## Band gaps across crystals that contain arsenic

Below you'll find 9 crystals that contain arsenic with their band gaps. These are calculated values. The method was HISS, run in the unnamed code. The structures were not relaxed with the method used here. That step was done with r2SCAN. The mean atomic mass was not calculated. It is read off from the formula of each crystal.

```
crystal            band gap (eV)  mean atomic mass (u)
AlIn2As3 (P3m1)              1.3                  80.2
Al6AsN5 (P31m)               4.7                  25.6
GaIn2As2N (I-4m2)            0.0                  77.2
Al3SbAsP (P3m1)              1.3                  51.4
CuSiAsS (R3m)                1.4                  49.7
Al3InAs4 (Amm2)              2.1                  61.9
BaRu2As2 (I4/mmm)            0.0                  97.9
In4As3P (P-43m)              1.0                  89.4
Ga4In3As7 (R3m)              0.8                  82.0
```

Averaged over the 4 crystals that contain aluminium, the band gap is 2.4 eV. For the rest it is 0.6 eV. Mean atomic mass and band gap mostly move in opposite directions. Where the mean atomic mass is higher, the band gap is usually smaller. Against this, In4As3P has a higher mean atomic mass than GaIn2As2N (89.4 u against 77.2 u). Its band gap, 1.0 eV, is larger than that of GaIn2As2N, 0.0 eV.